# Values of Debye temperature, Young's modulus and volume per atom in a set of crystals that contain niobium

We calculated the Debye temperature, Young's modulus and volume per atom of 10 crystals that contain niobium with PBEsol, using VASP 6.6.1, and list them in the following table.

| crystal | elastic Debye temperature (K) | Young's modulus (GPa) | volume per atom (Å³) |
|---|---|---|---|
| TiNbCu2 (Pmmm) | 359 | 143.06 | 14.059 |
| NbSi2 (P6_422) | 689 | 354.91 | 14.379 |
| Nb2Ru (I4/mmm) | 332 | 169.23 | 16.146 |
| Sr2NbAlO6 (P4/mmm) | 662 | 282.30 | 11.951 |
| Ba2ZrNbO6 (Fm-3m) | 522 | 240.34 | 14.140 |
| ZrNbC2 (P4/mmm) | 752 | 480.32 | 11.801 |
| Ta2NbMo3 (P4/mmm) | 353 | 241.92 | 16.317 |
| Ti2NbB6 (R-3m) | 1092 | 584.59 | 8.632 |
| ZrNb2 (cubic Laves) | 245 | 84.33 | 19.504 |
| NbAu3 (P4/mmm) | 223 | 134.11 | 16.954 |

In most cases, the higher the Young's modulus, the higher the Debye temperature. The trend does not hold for Nb2Ru and TiNbCu2, among others: Nb2Ru has the higher Young's modulus of the two (169.23 GPa against 143.06 GPa) but a lower Debye temperature (332 K against 359 K). NbAu3 sits at the bottom of the Debye temperature range with 223 K, and Ti2NbB6 at the top with 1092 K.